Defect formation energy, maximum shift of a host atom and outward shift of the neighbours across point defects in crystals that contain selenium

The defect formation energy, maximum shift of a host atom and outward shift of the neighbours below were calculated for 7 point defects in crystals that contain selenium with PET-OMat-S+D3(BJ), using UPET 0.3.1.

| crystal | crystal structure | defect | defect formation energy (eV) | max. shift of a host atom (Å) | mean outward shift of neighbours (Å) |
|---|---|---|---|---|---|
| WMoSe3S | P3m1 | S-on-W antisite, cell of 24 atoms | 4.09 | 0.1 | 0.06 |
| MoSeS | P-3m1 | S-on-Mo antisite (next to 6 Se), cell of 36 atoms | 5.13 | 0.1 | 0.08 |
| Mo4SeS7 | P3m1 | Mo vacancy (site 3 of 4), cell of 47 atoms | 5.51 | 0.2 | -0.05 |
| W3MoSe6S2 | Pm | W vacancy (site 1 of 3), cell of 23 atoms | 4.90 | 0.2 | -0.03 |
| Cd3Te2Se | P3m1 | Cd vacancy (next to 3 Se and 1 Te), cell of 23 atoms | 2.76 | 0.4 | -0.20 |
| MgZn6Te2Se5 | R3m | Se vacancy (site 5 of 5), cell of 41 atoms | 3.58 | 0.8 | -0.30 |
| In4Se3S | P3m1 | In vacancy (site 2 of 4), cell of 31 atoms | 2.27 | 1.3 | -0.78 |

The 4 crystals that contain molybdenum have a mean maximum shift of a host atom of 0.2 Å, the others one of 0.8 Å. On the whole, the outward shift of the neighbours is smaller where the maximum shift of a host atom is larger.